This table gives calculated densities of states near the Fermi level for 8 crystals that contain aluminium. The method is r2SCAN, and the program is VASP 6.6.1. All calculations start from structures that had been relaxed with PBEsol. The column of mean atomic masses is derived from the formulas rather than computed.

```
crystal       structure  DOS within 0.2 eV of the Fermi level (states/eV per atom)  mean atomic mass (u)
AlAu2            I4/mmm                                                        0.2                   140
Al7Co              Pmmm                                                        0.3                    31
Al4CoNiPt2       P4/mmm                                                        0.4                    77
AlIn               R-3m                                                        0.4                    71
Al6CoRu3           P3m1                                                        0.5                    52
CaAlCd            P-62m                                                        0.5                    60
LaAl2       cubic Laves                                                        0.6                    64
LuAlNiRe          F-43m                                                        0.8                   112
```

The highest density of states near the Fermi level belongs to LuAlNiRe (0.8 states/eV per atom), the lowest density of states near the Fermi level to AlAu2 (0.2 states/eV per atom). For these crystals, the mean atomic mass and the density of states near the Fermi level appear unrelated.